### Calculated maximum shift of a host atom, outward shift of the neighbours and defect formation energy of silicon vacancies in crystals that contain tin

Each row gives the maximum shift of a host atom, outward shift of the neighbours and defect formation energy of one of 18 silicon vacancies in crystals that contain tin, as calculated with SevenNet-l3i5 in SevenNet.

```
crystal	crystal structure	defect	max. shift of a host atom (Å)	mean outward shift of neighbours (Å)	defect formation energy (eV)
Si4Ge3Sn4C5	Pm	Si vacancy (site 2 of 4), cell of 31 atoms	2.4	0.064	0.9
Si4Sn3	R3m	Si vacancy (site 8 of 8), cell of 41 atoms	2.1	-0.486	-0.4
Si4GeSn3	P3m1	Si vacancy (site 3 of 4), cell of 31 atoms	2.0	-0.549	1.2
Si3Ge5Sn2	Cm	Si vacancy (site 2 of 3), cell of 29 atoms	2.0	-0.533	0.6
SnGeSiC	Pm	Si vacancy (next to 4 Ge), cell of 23 atoms	1.6	-0.497	0.4
Si13Sn	R3	Si vacancy (site 1 of 5), cell of 41 atoms	0.8	-0.314	1.4
Si7Ge2Sn	R3m	Si vacancy (site 7 of 7), cell of 29 atoms	0.6	-0.316	1.9
Si6Ge9Sn	P3m1	Si vacancy (site 5 of 6), cell of 47 atoms	0.6	-0.251	2.3
Si4Sn	Cm	Si vacancy (site 5 of 8), cell of 29 atoms	0.5	-0.207	2.8
SnSiO4	Cmmm	Si vacancy, +2% biaxial strain in the (001) plane, cell of 23 atoms	0.4	0.247	12.9
Si6GeSn2C7	P3m1	Si vacancy (site 1 of 6), cell of 47 atoms	0.4	0.352	6.0
Si4Ge3Sn	R3m	Si vacancy (site 3 of 4), cell of 31 atoms	0.4	-0.354	0.7
Si7Sn5	P3m1	Si vacancy (site 2 of 7), cell of 35 atoms	0.4	-0.340	1.2
Si11Sn	R3	Si vacancy (site 7 of 7), cell of 23 atoms	0.4	-0.223	2.9
Si4GeSn	Imm2	Si vacancy (next to 2 Ge and 2 Si), cell of 29 atoms	0.3	-0.244	2.3
Si4SnC5	Cm	Si vacancy (site 1 of 4), cell of 29 atoms	0.3	0.233	7.0
Si3SnO8	Cmmm	Si vacancy (site 1 of 2), cell of 23 atoms	0.3	0.196	12.9
Li4Mg2SiSn	Cmm2	Si vacancy, cell of 31 atoms	0.2	0.056	1.6
```

The tendency is clear but not strict: a larger outward shift of the neighbours usually means a higher defect formation energy. The Si vacancy in Si4Ge3Sn4C5 goes against this: its outward shift of the neighbours is larger than that of the Si vacancy in Si7Ge2Sn (0.064 Å against -0.316 Å), yet its defect formation energy is lower (0.9 eV against 1.9 eV). The Si vacancy in Si4Sn3 and the Si vacancy in Si4GeSn3 also break the trend. The Si vacancy in Si4Sn3 has the larger outward shift of the neighbours, -0.486 Å against -0.549 Å, yet its defect formation energy is lower than that of the Si vacancy in Si4GeSn3, -0.4 eV against 1.2 eV. Defect energies: neutral defects, with atoms exchanged with the pure elements.